Calculated volume per atom and Young's modulus of crystals that contain indium

Table contents: volume per atom and Young's modulus of 11 crystals that contain indium, from r2SCAN calculations performed with VASP.

| crystal | volume per atom (Å³) | Young's modulus (GPa) |
|---|---|---|
| GaIn2P3 (P3m1) | 23.88 | 100.7 |
| Sc3InC (Pm-3m) | 18.84 | 206.8 |
| AlIn3N4 (P-43m) | 14.15 | 179.8 |
| GaInHgTe4 (I-4) | 34.13 | 39.9 |
| GaIn2AsP2 (I-4m2) | 24.66 | 94.9 |
| MnIn2 (P4/mmm) | 22.75 | 78.2 |
| InSe (Pnnm) | 27.68 | 43.2 |
| In2AgAsTe2 (I-4m2) | 32.08 | 46.0 |
| InO (I4/mmm) | 18.30 | 73.4 |
| InAlSb2 (R3m) | 32.27 | 68.5 |
| In4As3N (P-43m) | 24.72 | 77.2 |

The Young's modulus of Sc3InC, 206.8 GPa, is the maximum of the set. The minimum, 39.9 GPa, belongs to GaInHgTe4. In most cases the Young's modulus is lower where the volume per atom is larger. GaIn2P3 deviates from this trend: its volume per atom (23.88 Å³) exceeds that of InO (18.30 Å³), yet its Young's modulus (100.7 GPa) is higher than that of InO (73.4 GPa).